## Numerical results for crystals of space group F-43m: formation energy, maximum atomic spin moment, mean nearest-neighbour distance and density

This table contains 8 crystals of space group F-43m. For each, the formation energy, maximum atomic spin moment, mean nearest-neighbour distance and density were calculated with PBEsol in VASP.

| crystal | formation energy (eV/atom) | max. spin moment of an atom (μB) | mean nearest-neighbour distance (Å) | density (g/cm³) |
|---|---|---|---|---|
| ZnCdFe4O8 | −1.1807 | 3.5 | 2.002 | 5.72 |
| AlCoNiRu | −0.1543 | 1.0 | 2.487 | 8.61 |
| CsLaTaFeO6 | −2.3785 | 3.9 | 2.167 | 7.70 |
| Mn4ZnCuO8 | −1.5836 | 2.2 | 1.931 | 5.87 |
| BaSrZrRuO6 | −2.6567 | 1.4 | 2.163 | 6.42 |
| AlCo4SiO8 | −1.6087 | 2.7 | 1.795 | 5.21 |
| Fe2CoSi | −0.4284 | 2.6 | 2.396 | 7.79 |
| LaLuFe4 | −0.0111 | 2.0 | 2.679 | 9.60 |

The density and the mean nearest-neighbour distance tend to rise together: where the density is higher, the mean nearest-neighbour distance is mostly larger as well. The tendency does not hold for Mn4ZnCuO8 compared with ZnCdFe4O8. Although the density of Mn4ZnCuO8 is higher, at 5.87 g/cm³ against 5.72 g/cm³, its mean nearest-neighbour distance of 1.931 Å is smaller than the 2.002 Å of ZnCdFe4O8. The 5 crystals that contain oxygen have a mean density of 6.18 g/cm³, the others a mean of 8.67 g/cm³. The density is highest for LaLuFe4, at 9.60 g/cm³, and lowest for AlCo4SiO8, at 5.21 g/cm³. The calculations say nothing about whether every crystal here can be made. Some have so far existed only on paper.